### Calculated maximum zone-centre phonon frequency without LO shift, effective electron mass and density for crystals of space group I-42d

This table collects calculated values for 10 crystals of space group I-42d. The properties shown are maximum zone-centre phonon frequency without LO shift, effective electron mass and density, and every value comes from r2SCAN calculations in the unnamed code.

| crystal | max. phonon at Γ, no LO shift (cm⁻¹) | electron mass (mₑ) | density (g/cm³) |
|---|---|---|---|
| In2AsP | 319.25 | 0.039 | 5.14 |
| AgInTe2 | 163.91 | 0.062 | 5.82 |
| MgHgTe2 | 254.72 | 0.122 | 5.76 |
| NaInS2 | 334.17 | 0.302 | 3.16 |
| NaAlS2 | 451.31 | 0.302 | 2.10 |
| NaGaS2 | 374.78 | 0.307 | 2.86 |
| ZnBeS2 | 557.15 | 0.393 | 3.42 |
| SiS2 | 546.19 | 0.512 | 2.28 |
| ScAgSe2 | 281.32 | 1.046 | 4.67 |
| YCuTe2 | 181.49 | 1.419 | 5.10 |

As a rule, crystals with a higher maximum zone-centre phonon frequency without LO shift have a lower density, though the rule does not hold in every case. We can see an exception when we compare ZnBeS2 with NaAlS2. ZnBeS2 has the higher maximum zone-centre phonon frequency without LO shift (557.15 cm⁻¹ against 451.31 cm⁻¹), and yet its density of 3.42 g/cm³ is higher than the 2.10 g/cm³ of NaAlS2. The crystal with the highest maximum zone-centre phonon frequency without LO shift is ZnBeS2 (557.15 cm⁻¹), and the one with the lowest maximum zone-centre phonon frequency without LO shift is AgInTe2 (163.91 cm⁻¹).